Computed values of density of states near the Fermi level, surface energy and mean nearest-neighbour distance for films with (001) faces that contain gallium

The table lists the density of states near the Fermi level, surface energy and mean nearest-neighbour distance of 7 films with (001) faces that contain gallium, all calculated with PBE in GPAW 26.7.0.

\begin{tabular}{lrrrrr}
\hline
crystal & crystal structure & film & DOS within 0.2 eV of the Fermi level (states/eV per atom) & surface energy (J/m²) & mean nearest-neighbour distance (Å) \\
\hline
Al2Ga(001) & Immm & 4.3 Å & 0.42 & 0.907 & 2.91 \\
GaAu(001) & Pnma & 12.9 Å & 0.33 & 0.790 & 2.65 \\
MnGaGe(001) & P4/nmm & 17.6 Å & 0.50 & 1.060 & 2.58 \\
Ga(001) & Cmce & 4.6 Å & 0.47 & 0.561 & 2.54 \\
Ga2Co(001) & P4/mmm & 22.8 Å & 0.54 & 1.105 & 2.51 \\
Ga2Ni3Sn2(001) & C2/m & 9.8 Å & 0.35 & 0.784 & 2.46 \\
V4GaS8(001) & F-43m & 14.6 Å & 0.32 & 0.274 & 2.31 \\
\hline
\end{tabular}

Of the crystals in the table, Ga2Co(001) had the highest surface energy, at 1.105 J/m², and V4GaS8(001) the lowest, at 0.274 J/m². Where the density of states near the Fermi level was higher, the surface energy was usually higher too. Ga(001) and GaAu(001) went against this. With a density of states near the Fermi level of 0.47 states/eV per atom, Ga(001) exceeded GaAu(001), at 0.33 states/eV per atom, yet the surface energy of Ga(001) was 0.561 J/m² and thus lower than the 0.790 J/m² of GaAu(001).